Crystals that contain lanthanum: maximum atomic spin moment and density of states near the Fermi level

Below are maximum atomic spin moment and density of states near the Fermi level of 6 crystals that contain lanthanum. None of the values is measured. They were computed in GPAW with LDA. Structure relaxation used a different method: PBE. The mean atomic mass column needs no calculation. The formula alone fixes it.

\begin{tabular}{lrrr}
\hline
crystal & max. spin moment of an atom (μB) & mean atomic mass (u) & DOS within 0.2 eV of the Fermi level (states/eV per atom) \\
\hline
LaMn2Ge2 (I4/mmm) & 1.975 & 78.81 & 0.70 \\
La2Al3Fe (R-3m) & 2.153 & 69.10 & 0.96 \\
LaCrGe3 (P6\_3/mmc) & 1.344 & 81.76 & 0.39 \\
La2MnCoSi2 (P-4m2) & 0.000 & 74.64 & 0.99 \\
LiLaRu2O6 (P4/mmm) & 0.002 & 44.40 & 0.74 \\
LaRuBi2O6 (R3) & 0.739 & 75.39 & 0.52 \\
\hline
\end{tabular}

For density of states near the Fermi level, La2MnCoSi2 leads with 0.99 states/eV per atom. LaCrGe3 comes last with 0.39 states/eV per atom. The mean atomic mass and the density of states near the Fermi level tend to move in opposite directions. Crystals with a higher mean atomic mass mostly have a lower density of states near the Fermi level. Compare La2MnCoSi2 with LiLaRu2O6. The mean atomic mass of La2MnCoSi2 is higher, at 74.64 u against 44.40 u. The density of states near the Fermi level of La2MnCoSi2 is higher, at 0.99 states/eV per atom against 0.74 states/eV per atom. This breaks the trend. Compare La2MnCoSi2 and LaRuBi2O6. Their mean atomic masses are 74.64 u and 75.39 u, nearly equal. Their densities of states near the Fermi level are 0.99 states/eV per atom and 0.52 states/eV per atom, clearly apart.